Using PBEsol in GPAW 26.7.0, I worked out the lattice parameter b and density for 11 crystals of space group Fmm2 that contain selenium, and these calculated values make up the table below.

```
crystal       b (Å)  density (g/cm³)
Mg2Zn2Te3Se   8.668             4.62
Li2Ga2TeSe3   8.064             4.41
Ga2Ag2Te3Se  11.433             7.08
Mg3ZnSe2S2    8.120             3.20
Ga2Tl2Te3Se  11.609             7.38
Zn2Cd2Se3S    8.163             5.36
Cs4Si3Se3    10.539             3.88
Ga2In2Te3Se  11.493             6.29
Na2Ga2Te3Se  11.354             5.07
Zn2Cd2SeS3    7.975             4.89
Ga2Au2Te3Se  11.724             8.83
```

The data suggest that the density tends to increase with the lattice parameter b, even if not every crystal follows this. One exception concerns Cs4Si3Se3 and Zn2Cd2SeS3. The lattice parameter b is larger for Cs4Si3Se3 (10.539 Å) than for Zn2Cd2SeS3 (7.975 Å), while the density of Cs4Si3Se3, at 3.88 g/cm³, is lower than that of Zn2Cd2SeS3, at 4.89 g/cm³.

The density ranges from 3.20 g/cm³ for Mg3ZnSe2S2 up to 8.83 g/cm³ for Ga2Au2Te3Se. For the 6 crystals that contain gallium, the average density comes to 6.51 g/cm³, against 4.39 g/cm³ for the remaining crystals. Calculations of this kind do not show whether all of these crystals can actually be made, and some of them exist only on paper.